### Results for films that contain oxygen: electron affinity, minimum direct gap and ionisation energy

For 9 films that contain oxygen, I calculated the electron affinity, minimum direct gap and ionisation energy with RPBE, using SIESTA 5.4.2. The values are collected below. These values refer to structures relaxed beforehand with PBEsol.

| crystal | crystal structure | film | electron affinity (eV) | minimum direct gap (eV) | ionisation energy (eV) |
|---|---|---|---|---|---|
| LaLuY2O6(11-20) | P3m1 | 7.4 Å | 0.693 | 3.3 | 3.8 |
| HfO2(001) | rutile | 9.6 Å | 1.503 | 4.1 | 5.6 |
| SiO2(100) | P2_1 | 8.7 Å | 2.680 | 5.6 | 8.2 |
| HfTiO4(100) | C2/m | 15.1 Å | 3.367 | 2.5 | 5.6 |
| KBrO4(001) | I4_1/a | 9.8 Å | 3.894 | 3.3 | 7.2 |
| TaCuO3(11-20) | R-3c | 10.3 Å | 4.165 | 1.3 | 5.5 |
| NbVO5(010) | Cm | 3.7 Å | 4.203 | 2.3 | 6.4 |
| AlIn2Cu3O6(100) | C2/m | 15.2 Å | 4.234 | 0.7 | 4.7 |
| AlGaO3(11-20) | R3c | 7.3 Å | 4.514 | 2.3 | 6.9 |

Of the crystals listed, SiO2(100) has the largest minimum direct gap, at 5.6 eV, while AlIn2Cu3O6(100) has the smallest, at 0.7 eV. As a rule, though not without exceptions, a larger minimum direct gap goes together with a smaller electron affinity in this table. An exception is SiO2(100): its minimum direct gap (5.6 eV) is larger than that of LaLuY2O6(11-20) (3.3 eV), yet its electron affinity (2.680 eV) is larger than that of LaLuY2O6(11-20) (0.693 eV).